## Computed mean nearest-neighbour distance and surface energy for films with (11-20) faces that contain oxygen

For 10 films with (11-20) faces that contain oxygen, the table gives the mean nearest-neighbour distance and surface energy as PET-OMAD-S calculations in UPET 0.3.1 yield them.

| crystal | crystal structure | film | mean nearest-neighbour distance (Å) | surface energy (J/m²) |
|---|---|---|---|---|
| CuRhO2(11-20) | R-3m | 6.1 Å | 1.844 | 1.41 |
| LiCoO2(11-20) | P6_3mc | 7.1 Å | 1.862 | 2.24 |
| CoPtO2(11-20) | R-3m | 5.6 Å | 1.869 | 1.89 |
| MgZnO2(11-20) | P3m1 | 6.5 Å | 1.908 | 1.25 |
| InCuO2(11-20) | R3m | 5.2 Å | 1.925 | 0.80 |
| Zn3CdO4(11-20) | P3m1 | 8.4 Å | 1.948 | 0.85 |
| ScVNO(11-20) | R3m | 4.5 Å | 1.984 | 2.01 |
| NaSbO3(11-20) | R-3 | 5.3 Å | 1.995 | 0.93 |
| Mg3ZnO4(11-20) | R-3m | 7.6 Å | 2.039 | 2.12 |
| LuYO3(11-20) | P-3m1 | 3.6 Å | 2.100 | 1.11 |

CuRhO2(11-20) has the smallest mean nearest-neighbour distance of the set and LuYO3(11-20) the largest, with 1.844 Å and 2.100 Å. In this set, the surface energy does not follow the mean nearest-neighbour distance in any recognizable way.